### Computed data for crystals of space group R-3 that contain oxygen: lattice parameter a and minimum direct gap

For 9 crystals of space group R-3 that contain oxygen, the table gives the lattice parameter a and minimum direct gap as calculated with PBE in ABINIT 10.8.3. Unlike the other columns, the mean atomic mass follows directly from the formula.

| crystal | mean atomic mass (u) | a (Å) | minimum direct gap (eV) |
|---|---|---|---|
| La2MoO6 | 52 | 6.4287 | 2.5 |
| LiSbO3 | 35 | 5.2759 | 3.0 |
| La2WO6 | 62 | 6.4373 | 3.1 |
| Li6WO6 | 25 | 5.7341 | 3.4 |
| AlGaO3 | 29 | 4.9235 | 3.9 |
| CaMgGe2O6 | 31 | 5.0715 | 3.9 |
| SrSnB2O6 | 32 | 4.9855 | 4.1 |
| CaMgSi2O6 | 22 | 4.8457 | 5.2 |
| CaMgC2O6 | 18 | 4.8530 | 5.5 |

The crystals with a larger lattice parameter a mostly have a smaller minimum direct gap. Compared with La2MoO6, La2WO6 has the larger lattice parameter a (6.4373 Å against 6.4287 Å), yet its minimum direct gap is larger, at 3.1 eV against 2.5 eV. The lattice parameter a is largest for La2WO6 (6.4373 Å) and smallest for CaMgSi2O6 (4.8457 Å). The 3 crystals that contain calcium have a mean lattice parameter a of 4.9234 Å, the others one of 5.6308 Å.